**Volume per atom and density of crystals of two elements**

Listed here are 19 crystals of two elements together with their volume per atom and density, which were obtained from PBE calculations in the unnamed plane-wave code. Unlike the other columns, the mean atomic mass comes from the formula alone, not from the calculations.

\begin{tabular}{lrrrr}
\hline
crystal & structure & volume per atom (Å³) & mean atomic mass (u) & density (g/cm³) \\
\hline
CaB6 & Pm-3m & 10.2 & 15.0 & 2.4 \\
BP3 & Aem2 & 29.8 & 25.9 & 1.4 \\
KF & Cmcm & 19.7 & 29.0 & 2.5 \\
Ca3Ti & P4/mmm & 33.3 & 42.0 & 2.1 \\
Sn2C3 & P-3m1 & 14.3 & 54.7 & 6.3 \\
AlRu & NiAs type & 14.1 & 64.0 & 7.5 \\
BeTe & P4/nmm & 28.4 & 68.3 & 4.0 \\
Ga3As2 & P-3m1 & 22.1 & 71.8 & 5.4 \\
GaGe3 & Cu3Au type & 19.6 & 71.9 & 6.1 \\
Ga3Se & Cu3Au type & 21.4 & 72.0 & 5.6 \\
NbCu2 & cubic Laves & 13.9 & 73.3 & 8.8 \\
Zn2Se3 & R-3m & 20.3 & 73.5 & 6.0 \\
SnSe & zinc blende & 38.9 & 98.8 & 4.2 \\
ReP & NiAs type & 15.5 & 108.6 & 11.7 \\
Pd4Os & P6/mmm & 18.6 & 123.2 & 11.0 \\
Re2Sb3 & P-3m1 & 20.9 & 147.5 & 11.7 \\
BiTe3 & P6/mmm & 41.8 & 147.9 & 5.9 \\
PbTe2 & I-42d & 39.5 & 154.1 & 6.5 \\
Pt2Ru & P6/mmm & 16.2 & 163.7 & 16.7 \\
\hline
\end{tabular}

There is a general tendency for the density to be higher where the mean atomic mass is higher. This does not hold for SnSe compared with AlRu. With a higher mean atomic mass, 98.8 u versus 64.0 u, SnSe nonetheless has a lower density, 4.2 g/cm³ versus 7.5 g/cm³. The volume per atom explains why SnSe is less dense than AlRu even though its atoms are heavier. At 38.9 Å³ against 14.1 Å³, the larger room per atom in SnSe lowers its density below that of AlRu. With 16.7 g/cm³, Pt2Ru shows the highest density in the table, while the lowest density, 1.4 g/cm³, belongs to BP3.